For 17 crystals of space group P-4m2 that contain antimony we list here the mean nearest-neighbour distance, formation energy and maximum zone-centre phonon frequency without LO shift, which were obtained from calculations with MACE-MPA-0, carried out in MACE.

\begin{tabular}{lrrr}
\hline
crystal & mean nearest-neighbour distance (Å) & formation energy (eV/atom) & max. phonon at Γ, no LO shift (cm⁻¹) \\
\hline
Fe2CuAuSb2 & 2.69 & 0.1941 & 182 \\
Ni3Cu3Sb2 & 2.67 & -0.0160 & 195 \\
AlSbAs2 & 2.58 & -0.0194 & 320 \\
AlIn2TlSb4 & 2.81 & -0.0616 & 275 \\
AlIn2AuSb4 & 2.73 & -0.0653 & 274 \\
Mn2CoCuSb2 & 2.55 & -0.0727 & 218 \\
Au2PdSn2Sb & 2.85 & -0.0909 & 136 \\
SrNi2Sb2 & 2.69 & -0.1258 & 180 \\
AlInSbN & 2.23 & -0.1325 & 495 \\
In2Ni2SnSb & 2.70 & -0.1522 & 171 \\
GaAlSb2 & 2.69 & -0.1688 & 285 \\
AlInSbAs & 2.62 & -0.2165 & 302 \\
AlInSbP & 2.55 & -0.2187 & 349 \\
Ga2SbAs & 2.56 & -0.2317 & 226 \\
La2MoSbTe2 & 3.11 & -0.7200 & 130 \\
La2ZnNiSb4 & 2.95 & -0.7447 & 172 \\
La2MoSbSe2 & 2.95 & -1.0194 & 151 \\
\hline
\end{tabular}

A tendency can be seen between the two properties, in that a higher maximum zone-centre phonon frequency without LO shift usually comes with a smaller mean nearest-neighbour distance. Compare AlIn2TlSb4 and Fe2CuAuSb2. Although the maximum zone-centre phonon frequency without LO shift of AlIn2TlSb4 is higher (275 cm⁻¹ against 182 cm⁻¹), its mean nearest-neighbour distance (2.81 Å) is larger than the 2.69 Å of Fe2CuAuSb2. The largest mean nearest-neighbour distance in the table belongs to La2MoSbTe2 and the smallest to AlInSbN, the two values being 3.11 Å and 2.23 Å. The series AlInSbN 2.23 Å, AlInSbP 2.55 Å, AlInSbAs 2.62 Å differs only in one element, taken from successively lower rows of the same group, and the mean nearest-neighbour distance grows at every step.